Calculated data: work function and density of states near the Fermi level of 10 films with (110) faces. Method: r2SCAN. Program: VASP. The crystal structures come from an earlier relaxation with PBE.

```
crystal,crystal structure,film,work function (eV),DOS within 0.2 eV of the Fermi level (states/eV per atom)
Fe2NiN3(110),–,"9 Å, Ni at the surface",4.96,0.65
NiPdSiGe(110),Pmm2,4.7 Å,4.72,0.30
AlAgRhRu(110),F-43m,4.4 Å,4.71,1.67
Li2GaPTe(110),P4/mmm,7.7 Å,4.67,0.37
Al4CuPt(110),Cmme,8.9 Å,4.56,0.39
TiNbRu2(110),P4/mmm,8.7 Å,4.54,0.66
MnGa(110),P4/mmm,11.5 Å,4.50,0.50
Fe3Ni2(110),I4/mmm,3.5 Å,4.46,0.94
Na2CdPb(110),F-43m,8.0 Å,3.01,0.40
Zr2HfN3(110),I4/mmm,9.2 Å,1.97,0.38
```

In this table, density of states near the Fermi level and work function show no clear relation. For density of states near the Fermi level, the top value is 1.67 states/eV per atom, for AlAgRhRu(110). The bottom value is 0.30 states/eV per atom, for NiPdSiGe(110).